# Computed band gap on the k-point mesh, maximum atomic spin moment and lattice parameter c for a set of crystals of space group Pmma

The table lists the band gap on the k-point mesh, maximum atomic spin moment and lattice parameter c of 10 crystals of space group Pmma, calculated with PBE+U in VASP. Zero stands for any gap under 0.1 eV. The mean atomic mass is not a calculated result but follows directly from the chemical formula.

| crystal | gap on the k-point mesh (eV) | max. spin moment of an atom (μB) | mean atomic mass (u) | c (Å) |
|---|---|---|---|---|
| KSc2CrF10 | 3.6 | 2.9 | 26.5 | 6.578 |
| KCrIn2F10 | 3.3 | 2.9 | 36.5 | 6.615 |
| KV2InF10 | 2.7 | 1.9 | 31.8 | 6.497 |
| RbCr3F10 | 2.3 | 2.9 | 30.8 | 6.503 |
| RbV3F10 | 2.2 | 1.9 | 30.6 | 6.601 |
| GdIn4Pt | 0.0 | 7.0 | 135.3 | 7.774 |
| RbMn3F10 | 0.0 | 4.1 | 31.4 | 6.995 |
| CsScMn2F10 | 0.0 | 4.0 | 34.1 | 6.984 |
| EuCrC3 | 0.0 | 6.7 | 48.0 | 5.635 |
| EuMgAl3Co | 0.0 | 6.7 | 52.7 | 7.295 |

In general, a larger band gap on the k-point mesh goes with a smaller maximum atomic spin moment in this table, although the relation does not hold for every pair. One deviation is found for KSc2CrF10 and RbV3F10. The band gap on the k-point mesh is 3.6 eV for KSc2CrF10 and 2.2 eV for RbV3F10, while the maximum atomic spin moment is 2.9 μB and 1.9 μB, so the maximum atomic spin moment of KSc2CrF10 is larger despite its larger band gap on the k-point mesh. A mean band gap on the k-point mesh of 3.2 eV is obtained for the 3 crystals that contain potassium, compared with 0.6 eV for the others.